### Crystals that contain tantalum: maximum atomic spin moment and density of states near the Fermi level

Using revTPSS in VASP, the maximum atomic spin moment and density of states near the Fermi level were calculated for 6 crystals that contain tantalum, and these values make up the table below. The crystal structures used here had already been relaxed with PBE before these calculations were carried out. It should be said that the mean atomic mass does not come from the calculations but simply from the formula of each crystal.

```
crystal      structure  max. spin moment of an atom (μB)  DOS within 0.2 eV of the Fermi level (states/eV per atom)  mean atomic mass (u)
Ta3Mn3Sn2        P-6m2                             1.979                                                        0.9                 118.1
TaCo2      cubic Laves                             0.400                                                        1.3                  99.6
TaMnP           P4/nmm                             1.764                                                        0.5                  89.0
Ba2TaRuO6       P4/mmm                             0.812                                                        0.2                  65.3
Ba2TaFeO6       P4/mmm                             3.649                                                        0.2                  60.7
Ba2TaMnO6       P4/mmm                             3.729                                                        0.1                  60.7
```

The maximum atomic spin moment ranges from 0.400 μB for TaCo2, which has the smallest maximum atomic spin moment, up to 3.729 μB for Ba2TaMnO6, which has the largest maximum atomic spin moment. There is a tendency in the table for a larger maximum atomic spin moment to go together with a lower density of states near the Fermi level, even if not every crystal fits it. An example that breaks the trend is Ta3Mn3Sn2, whose maximum atomic spin moment of 1.979 μB is larger than the 0.812 μB of Ba2TaRuO6, but whose density of states near the Fermi level of 0.9 states/eV per atom is higher than the 0.2 states/eV per atom of Ba2TaRuO6. It should be kept in mind that calculations of this kind do not show whether all of these crystals can actually be made, and some of them exist only on paper.